Films that contain cadmium: work function, density of states near the Fermi level, surface energy and band gap

The work function, density of states near the Fermi level, surface energy and band gap of 6 films that contain cadmium were calculated with Quantum ESPRESSO at the PBEsol level and are collected in the table.

| crystal | crystal structure | film | work function (eV) | DOS within 0.2 eV of the Fermi level (states/eV per atom) | surface energy (J/m²) | band gap (eV) |
|---|---|---|---|---|---|---|
| ScCd(110) | CsCl type | 9.9 Å | 3.9 | 1.4 | 1.3 | 0.000 |
| MgCd3(0001) | P6_3/mmc | 7.5 Å | 4.1 | 0.5 | 0.6 | 0.000 |
| MnCdTe2(11-20) | P-3m1 | 6.2 Å | 4.8 | 0.4 | 0.4 | 0.000 |
| MnCdSeS(11-20) | R3m | 5.7 Å | 4.5 | 0.4 | 0.7 | 0.000 |
| CdGeAsP(11-20) | R3m | 6.2 Å | 5.1 | 0.3 | 0.5 | 0.000 |
| CdSnS2(110) | P4/mmm | 8.4 Å | 4.0 | 0.1 | 0.3 | 0.000 |

The density of states near the Fermi level generally follows the surface energy: where one is higher, the other is usually higher. The tendency does not hold for MnCdSeS(11-20) against MgCd3(0001): the surface energy is higher for MnCdSeS(11-20) (0.7 J/m² against 0.6 J/m²), whereas its density of states near the Fermi level is lower (0.4 states/eV per atom against 0.5 states/eV per atom).